For 6 crystals that contain zinc, we calculate the band gaps with PBEsol, running the calculations in Elk 10.4.9, and collect the results in the table below. The atomic positions and cell shapes are relaxed beforehand with r2SCAN. Unlike the other columns, the mean atomic mass needs no calculation beyond the formula itself. Band gaps from PBEsol usually come out smaller than measured ones.

```
crystal     structure  mean atomic mass (u)  band gap (eV)
Zn4Se3S         Pm-3m                 66.31          0.000
Zn2CdSb2        P-3m1                 97.34          0.000
ZnS            P6_3mc                 48.72          2.041
Mg2ZnO3         P-3m1                 27.00          3.104
Zn2Ru4GeSn     P4/mmm                 90.80          0.000
CaZnO2          P-6m2                 34.36          0.744
```

The table shows an opposing tendency: a higher mean atomic mass usually goes with a smaller band gap. Compare ZnS with CaZnO2. The mean atomic mass is higher for ZnS, 48.72 u against 34.36 u, and still the band gap of ZnS is larger: 2.041 eV against 0.744 eV.